Table contents: surface energy and mean nearest-neighbour distance of 9 films with (10-10) faces that contain arsenic, from MACE-MPA-0 calculations performed with MACE.

```
crystal,crystal structure,film,surface energy (J/m²),mean nearest-neighbour distance (Å)
TiTl2As2S6(10-10),P-3,17.2 Å,0.2,2.415
In6Sb3AsP2(10-10),P31m,20.1 Å,0.3,2.647
InAs(10-10),wurtzite,3.8 Å,0.4,2.643
In3Sb2As(10-10),P-3m1,10.6 Å,0.4,2.859
AlGaInAs3(10-10),P6_3mc,3.5 Å,0.4,2.481
Al5GaAs6(10-10),P31m,18.2 Å,0.6,2.459
NaSrAs(10-10),P-62m,13.5 Å,0.7,3.033
NiAs(10-10),NiAs type,6.2 Å,0.8,2.383
Hf3As2S3(10-10),P-62m,12.3 Å,1.4,2.479
```

- The surface energy of Hf3As2S3(10-10), 1.4 J/m², is the maximum of the set. The minimum, 0.2 J/m², belongs to TiTl2As2S6(10-10).
- No correlation between mean nearest-neighbour distance and surface energy can be identified from these values.
- Mean surface energy: 0.4 J/m² for the 4 crystals that contain indium, 0.7 J/m² for the rest.